## Crystals of space group P6_3/mmc: refractive index and mean nearest-neighbour distance

For 6 crystals of space group P6_3/mmc, this entry gives refractive index and mean nearest-neighbour distance as obtained from PBE calculations in VASP 6.6.1.

| crystal | long-wavelength refractive index | mean nearest-neighbour distance (Å) |
|---|---|---|
| Cs3ClO | 1.77 | 3.0502 |
| Cs3IO | 1.84 | 3.1205 |
| BaO | 1.91 | 2.6266 |
| YCuO2 | 2.21 | 1.9485 |
| ScTlS2 | 2.94 | 2.7618 |
| LiBC | 3.42 | 1.8468 |

Cs3IO shows the largest mean nearest-neighbour distance in the table (3.1205 Å), while LiBC shows the smallest (1.8468 Å). A higher refractive index goes, on the whole, with a smaller mean nearest-neighbour distance. Cs3IO runs against this tendency: its refractive index of 1.84 is higher than that of Cs3ClO (1.77), yet its mean nearest-neighbour distance, 3.1205 Å, is larger than the 3.0502 Å of Cs3ClO.